Formation energy, mean nearest-neighbour distance and density of states near the Fermi level for crystals that contain ruthenium

Below are the formation energy, mean nearest-neighbour distance and density of states near the Fermi level of 8 crystals that contain ruthenium. These were computed, not measured. We used mBEEF as run in VASP 6.6.1.

```
crystal            formation energy (eV/atom)  mean nearest-neighbour distance (Å)  DOS within 0.2 eV of the Fermi level (states/eV per atom)
Al2Ru3Mo3 (R32)                       −0.2432                                 2.48                                                      0.707
AlRu3Mo2 (P4/mmm)                     −0.2488                                 2.61                                                      0.847
Ta3Ru (Cmcm)                          −0.2839                                 2.75                                                      0.474
Al5Ru (Pmmm)                          −0.3063                                 2.59                                                      0.357
V3Ru (Cmcm)                           −0.3705                                 2.54                                                      0.531
Ti2RuMo2 (I4/mmm)                     −0.4757                                 2.65                                                      0.464
Al4Ni3Ru (P4/mmm)                     −0.8242                                 2.49                                                      0.332
ZrHfRuN3 (P3m1)                       −1.1304                                 2.19                                                      0.325
```

A higher formation energy generally went with a higher density of states near the Fermi level. This was a tendency, not a strict rule. An exception appeared with Al2Ru3Mo3. Its formation energy of −0.2432 eV/atom exceeded the −0.2488 eV/atom of AlRu3Mo2. Its density of states near the Fermi level of 0.707 states/eV per atom was nonetheless lower than that of AlRu3Mo2, which was 0.847 states/eV per atom. Of all the crystals, Al2Ru3Mo3 reached the highest formation energy: −0.2432 eV/atom. ZrHfRuN3 had the lowest formation energy: −1.1304 eV/atom.